# Defect formation energy and outward shift of the neighbours across point defects in crystals that contain gold

For 12 point defects in crystals that contain gold, the defect formation energy and outward shift of the neighbours below were calculated with PBE in Quantum ESPRESSO 7.5.

| crystal | crystal structure | defect | defect formation energy (eV) | mean outward shift of neighbours (Å) |
|---|---|---|---|---|
| ScInAu2O4 | P-3m1 | O vacancy (next to 1 Au and 3 Sc), cell of 31 atoms | 3.436 | -0.20 |
| Li2AuGe | F-43m | Li vacancy (next to 4 Ge and 4 Li), cell of 31 atoms | 0.919 | -0.15 |
| Au | fcc | Au vacancy, cell of 26 atoms | 0.417 | -0.06 |
| AuPd3 | Cu3Au type | Au vacancy, cell of 31 atoms | 1.543 | -0.05 |
| Au2BrCl | I4_1md | Cl-on-Br antisite, −2.4% biaxial strain in the (001) plane, cell of 32 atoms | -0.124 | -0.05 |
| AuPd | R-3m | Au vacancy, cell of 31 atoms | 1.020 | -0.05 |
| LaAuGe | P6_3mc | La vacancy, cell of 23 atoms | 4.033 | -0.04 |
| Au5Sn | R32 | Au-on-Sn antisite, cell of 24 atoms | 0.126 | -0.03 |
| Na4CuAuP2 | C2/m | P vacancy, cell of 31 atoms | 2.483 | 0.02 |
| MnAuSn | half-Heusler | Mn vacancy, cell of 23 atoms | 0.420 | 0.03 |
| MgAu | CsCl type | Au-on-Mg antisite, cell of 32 atoms | 2.056 | 0.07 |
| RbAu3O2 | P-3m1 | Au vacancy, cell of 35 atoms | 0.284 | 0.15 |

The largest outward shift of the neighbours belongs to the Au vacancy in RbAu3O2, the smallest to the O vacancy in ScInAu2O4. The outward shift of the neighbours does not follow the defect formation energy in any clear way here.

Only neutral defects are considered, and atoms are exchanged with the pure elements in computing their energies.